# Mean nearest-neighbour distance and surface energy for a set of films that contain phosphorus

Calculations with MACE-MPA-0 in MACE 0.3.16 supply the mean nearest-neighbour distance and surface energy of 14 films that contain phosphorus, and these values make up the table below.

| crystal | crystal structure | film | mean nearest-neighbour distance (Å) | surface energy (J/m²) |
|---|---|---|---|---|
| InBP2(11-20) | P3m1 | 5.5 Å | 2.0757 | 0.020 |
| Li4PC2N3(110) | Amm2 | 4.0 Å | 1.5821 | 0.226 |
| B2PN(11-20) | P3m1 | 8.7 Å | 1.6373 | 0.302 |
| In2SbP(11-20) | R3m | 4.4 Å | 2.5983 | 0.341 |
| AlIn2Sb2P(010) | Imm2 | 4.4 Å | 2.6103 | 0.405 |
| In2AsP(11-20) | R3m | 10.6 Å | 2.5858 | 0.506 |
| Al5InAs3P3(010) | Cm | 6.0 Å | 2.3829 | 0.662 |
| TaP4(101) | P4/mmm | 5.4 Å | 2.3043 | 0.692 |
| Ca4SbPO(100) | I4mm | 9.1 Å | 2.5766 | 0.727 |
| SrMn2P2(11-20) | P-3m1 | 7.5 Å | 2.4213 | 1.028 |
| AlPO4(100) | I-4 | 10.2 Å | 1.5802 | 1.083 |
| SrCo2P2(101) | I4/mmm | 3.5 Å | 2.3577 | 1.248 |
| BP(110) | zinc blende | 11.3 Å | 1.9188 | 1.705 |
| TaVP2(100) | Imm2 | 6.4 Å | 2.3798 | 2.273 |

The mean nearest-neighbour distance ranges from 1.5802 Å for AlPO4(100) to 2.6103 Å for AlIn2Sb2P(010). In this table, the mean nearest-neighbour distance and the surface energy show no clear relation to each other. With mean nearest-neighbour distances of 2.3829 Å and 2.3798 Å, Al5InAs3P3(010) and TaVP2(100) are almost alike in this respect, yet the surface energy is 0.662 J/m² for the one and 2.273 J/m² for the other.